**Table of formation energy, band gap and mean nearest-neighbour distance for crystals that contain rubidium**

For 10 crystals that contain rubidium, we calculated the formation energy, band gap and mean nearest-neighbour distance with PBEsol, using GPAW, and gathered the results in the table.

| crystal | structure | formation energy (eV/atom) | band gap (eV) | mean nearest-neighbour distance (Å) |
|---|---|---|---|---|
| Rb3Bi2 | C2/c | -0.327 | 0.0 | 3.426 |
| Rb5PBr2 | P4/mmm | -0.889 | 0.6 | 3.332 |
| Rb2K3Cl5 | C2/m | -1.951 | 5.0 | 3.234 |
| RbAgI2 | P-3m1 | -0.927 | 2.1 | 3.181 |
| Rb2SnI6 | Fm-3m | -1.086 | 0.0 | 3.129 |
| RbK5Cl6 | C2/m | -2.001 | 5.1 | 3.096 |
| CsRbInAuCl6 | F-43m | -1.312 | 0.0 | 2.776 |
| RbNaO | P4/nmm | -0.832 | 0.9 | 2.342 |
| Rb2NiF6 | Fm-3m | -2.222 | 1.8 | 2.056 |
| RbB3C5 | Amm2 | 0.162 | 0.0 | 1.644 |

No crystal in the table exceeds the mean nearest-neighbour distance of Rb3Bi2, at 3.426 Å, and none falls below that of RbB3C5, at 1.644 Å. Knowing the mean nearest-neighbour distance of a crystal here tells you little about its formation energy. Rb2K3Cl5 and RbAgI2 have nearly the same mean nearest-neighbour distance, 3.234 Å and 3.181 Å, but clearly different formation energies: -1.951 eV/atom against -0.927 eV/atom.